The table lists the band gap, effective electron mass and volume per atom of 8 crystals of space group P2/m that contain oxygen, calculated with PBE in VASP 6.6.1. Mean atomic masses come from the chemical formulas, not from the calculations. Volumes from PBE are usually slightly larger than measured ones, which makes the densities slightly too low.

| crystal | band gap (eV) | mean atomic mass (u) | electron mass (mₑ) | volume per atom (Å³) |
|---|---|---|---|---|
| Mg5ZnO6 | 3.4 | 23.6 | 0.32 | 9.7 |
| Mg7CdO8 | 3.0 | 25.7 | 0.34 | 10.1 |
| Mg4SiSnO8 | 3.4 | 26.6 | 0.35 | 10.3 |
| Mg5CdO6 | 2.7 | 27.5 | 0.31 | 10.3 |
| Mg5HgO6 | 1.4 | 34.8 | 0.29 | 10.6 |
| HfZn4SnO8 | 1.6 | 49.1 | 0.24 | 12.1 |
| YScO3 | 3.5 | 36.4 | 1.19 | 12.6 |
| NbVO5 | 1.0 | 32.0 | 1.25 | 16.1 |

Crystals with a higher mean atomic mass tend to have a larger volume per atom, though not in every case. One exception is HfZn4SnO8. It has a higher mean atomic mass than NbVO5, 49.1 u against 32.0 u, but a smaller volume per atom, 12.1 Å³ against 16.1 Å³.